Listed: 16 crystals that contain sulfur, with their mean nearest-neighbour distance, effective electron mass and effective hole mass from HSE06+D3 calculations in VASP. No calculation is needed for the mean atomic mass, which follows from the formula.

```
crystal	mean nearest-neighbour distance (Å)	electron mass (mₑ)	mean atomic mass (u)	hole mass (mₑ)
ZrS2 (CdI2 type)	2.5557	0.648	51.78	0.8
Bi3Sb3Te3Se4S2 (P1)	2.7766	0.152	117.00	0.9
HfS2 (CdI2 type)	2.5322	0.586	80.87	0.8
La2Te2S (R-3m)	3.0896	0.527	113.02	1.1
Bi6Te3Se4S2 (P-1)	2.8567	0.164	134.45	0.7
HfS3 (P2_1/m)	2.3125	0.589	68.67	0.8
SO2 (Aea2)	1.4228	2.779	21.35	2.1
HgS (P3_221)	2.3661	0.538	116.33	1.2
In4Sb4Se3S (Cm)	2.6587	0.377	101.27	0.9
InBiS3 (R3m)	2.6495	0.246	84.00	0.8
SnS2 (R-3m)	2.5568	0.539	60.94	0.8
In2Sb2SeS (Pm)	2.6387	0.422	97.37	0.8
In4Sb4SeS3 (Cm)	2.6277	0.365	93.46	0.9
InSbS (C2/m)	2.6196	0.207	89.55	0.7
Sb6Te3Se4S2 (P-1)	2.6815	0.162	99.56	0.4
SnS2 (P6_3mc)	2.5571	0.413	60.94	0.6
```

La2Te2S has the largest mean nearest-neighbour distance in the table, 3.0896 Å, and SO2 the smallest, 1.4228 Å. Effective electron mass and mean nearest-neighbour distance mostly run opposite: a larger effective electron mass usually means a smaller mean nearest-neighbour distance. An exception: the effective electron mass of La2Te2S is larger than that of InSbS (0.527 mₑ against 0.207 mₑ), but its mean nearest-neighbour distance is larger (3.0896 Å against 2.6196 Å).